## The effective electron mass, electron affinity and effective hole mass of sheets that contain sulfur

Listed here are 15 sheets that contain sulfur with their effective electron mass, electron affinity and effective hole mass, all calculated with LDA using GPAW 26.7.0. Each structure had first been relaxed with r2SCAN+D3(BJ).

```
crystal           form  electron mass (mₑ)  electron affinity (eV)  hole mass (mₑ)
Zr2Se3S   single layer                 0.4                    5.50           0.160
Hf3Se5S       2 layers                 0.4                    5.31           0.181
ZrSeS         2 layers                 0.5                    5.50           0.204
Hf3SeS5   single layer                 0.4                    5.39           0.216
HfS2          3 layers                 0.4                    5.46           0.247
SnSeS         3 layers                 0.3                    5.56           0.386
PtSnS4        2 layers                 0.5                    5.30           0.431
W2Se3S    single layer                 0.4                    3.91           0.442
ZnPS3         2 layers                 0.2                    4.23           0.458
WS2       single layer                 0.3                    4.10           0.664
MoS2          2 layers                 0.4                    4.57           1.010
WMoSe2S2      2 layers                 0.5                    4.30           1.373
Ga2SeS        2 layers                 0.2                    4.25           2.868
GaS       single layer                 0.5                    3.84           3.049
InS           3 layers                 0.2                    5.01           3.890
```

The values of electron affinity span the interval between GaS, with 3.84 eV, and SnSeS, with 5.56 eV. There is a general tendency for a larger electron affinity to be accompanied by a smaller effective hole mass.

The tendency does not hold for InS and W2Se3S. Here the crystal with the larger electron affinity, InS (5.01 eV against 3.91 eV), has the larger effective hole mass (3.890 mₑ against 0.442 mₑ). Averaged over the 3 crystals that contain tungsten, the electron affinity is 4.10 eV. For the others the mean is 4.99 eV.